## Calculated mean nearest-neighbour distance, band gap and effective hole mass of crystals that contain aluminium

Listed are 6 crystals that contain aluminium with their mean nearest-neighbour distance, band gap and effective hole mass, all computed at the PBEsol level in GPAW 26.7.0. Calculations with PBEsol usually give smaller band gaps than measurements do.

| crystal | structure | mean nearest-neighbour distance (Å) | band gap (eV) | hole mass (mₑ) |
|---|---|---|---|---|
| Al3Ga3In2As8 | C2 | 2.4779 | 0.457 | 0.11 |
| AlCuGeSe4 | I-4 | 2.4033 | 0.953 | 0.28 |
| Al6AsP5 | P3m1 | 2.3762 | 1.159 | 0.38 |
| AlGa5P6 | Cm | 2.3717 | 1.524 | 0.22 |
| AlGa4As5 | I-4 | 2.4617 | 0.694 | 0.10 |
| Al2SeS | Pmn2_1 | 2.3703 | 1.706 | 0.84 |

Mean nearest-neighbour distance and band gap put the crystals in exactly opposite order. The band gap ranges from 0.457 eV for Al3Ga3In2As8 to 1.706 eV for Al2SeS. The band gap averages 0.770 eV among the 3 crystals that contain arsenic and 1.394 eV among the others.